Here we look at 6 crystals of space group P3m1. For each one, the Poisson's ratio, estimated Vickers hardness and mean nearest-neighbour distance were computed with PBEsol, using the unnamed code, and the results are collected in the table.

```
crystal	Poisson's ratio	estimated Vickers hardness (GPa)	mean nearest-neighbour distance (Å)
Al2GaB3P6	0.2314	10.87	2.09
InAlN2	0.3058	10.89	1.95
Ga3AlN4	0.2603	16.55	1.92
In3AsPN	0.3349	4.00	2.37
AlIn5N6	0.3220	8.74	2.08
GaAlSb2	0.2664	4.43	2.65
```

Start by finding the ends of the range. GaAlSb2 has the largest mean nearest-neighbour distance in the table, 2.65 Å, and Ga3AlN4 has the smallest mean nearest-neighbour distance, 1.92 Å. A crystal with a larger mean nearest-neighbour distance will, more often than not, have a lower estimated Vickers hardness. The trend breaks for Al2GaB3P6 and AlIn5N6: Al2GaB3P6 has a larger mean nearest-neighbour distance (2.09 Å, against 2.08 Å for AlIn5N6), but the estimated Vickers hardness of Al2GaB3P6 is higher, at 10.87 GPa against 8.74 GPa.